## Crystals that contain silicon compared by formation energy and density

Here we compare formation energy and density for 12 crystals that contain silicon. The values come from calculations with PET-OMAD-S, run in UPET 0.3.1. The formula fixes the mean atomic mass. It is not an output of the calculations.

```
crystal     structure  formation energy (eV/atom)  density (g/cm³)  mean atomic mass (u)
SrAlSi          P-6m2                      −0.416            3.282                  47.6
Zn4Si3SnP8         C2                      −0.273            3.777                  44.5
Si5Ge7N16          P1                      −0.643            4.463                  31.2
Si3Ge4Sn        I-42m                       0.038            4.493                  61.7
CsRbSiI5Br       Imm2                      −1.027            4.645                 106.8
MgGa2SiN4       I-42m                      −0.932            4.678                  31.0
HfSiS4           Cmmm                      −0.937            4.814                  55.8
LaAlSi          P-6m2                      −0.577            4.824                  64.7
Zn2SiSnAs4        I-4                      −0.153            5.169                  72.2
TiV4Si3        I4/mcm                      −0.631            5.352                  42.0
Zr2HfTiSi4         Pm                      −0.940            6.561                  65.1
WSiC2             R3m                       0.276            8.519                  59.0
```

WSiC2 has the highest formation energy in the table, at 0.276 eV/atom. CsRbSiI5Br has the lowest formation energy, at −1.027 eV/atom. Knowing the formation energy of a crystal here does not help predict its mean atomic mass. Of the crystals listed, 3 contain tin. On average their formation energy is −0.129 eV/atom, against −0.647 eV/atom for the rest. A similar formation energy does not mean a similar mean atomic mass. MgGa2SiN4 and Zr2HfTiSi4 show this: −0.932 eV/atom and −0.940 eV/atom, but 31.0 u and 65.1 u.

Calculations of this kind do not show whether all of these crystals can be made. Some exist only on paper.